### Density and volume per atom for crystals that contain boron

The table holds calculated density and volume per atom. It covers 8 crystals that contain boron. The method is PBE, and the program is the unnamed code. Mean atomic masses were not calculated by the method. They are taken from the formula.

```json
[
  {"crystal": "HfSi2B2", "structure": "Pn-3m", "mean atomic mass (u)": 51, "density (g/cm³)": 4.94, "volume per atom (Å³)": 17.2},
  {"crystal": "B2P5", "structure": "P-3m1", "mean atomic mass (u)": 25, "density (g/cm³)": 2.74, "volume per atom (Å³)": 15.3},
  {"crystal": "B3Sb2P", "structure": "I4/mmm", "mean atomic mass (u)": 51, "density (g/cm³)": 5.75, "volume per atom (Å³)": 14.8},
  {"crystal": "BAs", "structure": "I4/mcm", "mean atomic mass (u)": 43, "density (g/cm³)": 5.15, "volume per atom (Å³)": 13.8},
  {"crystal": "Ru3B2", "structure": "P4/mmm", "mean atomic mass (u)": 65, "density (g/cm³)": 8.11, "volume per atom (Å³)": 13.3},
  {"crystal": "BaAl2B4", "structure": "P6/mmm", "mean atomic mass (u)": 34, "density (g/cm³)": 4.31, "volume per atom (Å³)": 12.9},
  {"crystal": "CdCo3B", "structure": "Pm-3m", "mean atomic mass (u)": 60, "density (g/cm³)": 8.48, "volume per atom (Å³)": 11.8},
  {"crystal": "RuB2N3", "structure": "P3m1", "mean atomic mass (u)": 27, "density (g/cm³)": 6.04, "volume per atom (Å³)": 7.5}
]
```

The density ranges from 2.74 g/cm³ for B2P5 to 8.48 g/cm³ for CdCo3B. Where the density is higher, the mean atomic mass is usually higher too. RuB2N3 and HfSi2B2 run against this tendency. The density of RuB2N3 is higher, at 6.04 g/cm³ against 4.94 g/cm³. Yet its mean atomic mass is lower, at 27 u against 51 u. The larger volume per atom of HfSi2B2 accounts for its lower density. That volume is 17.2 Å³. The value for RuB2N3 is 7.5 Å³. This more than offsets the heavier atoms of HfSi2B2.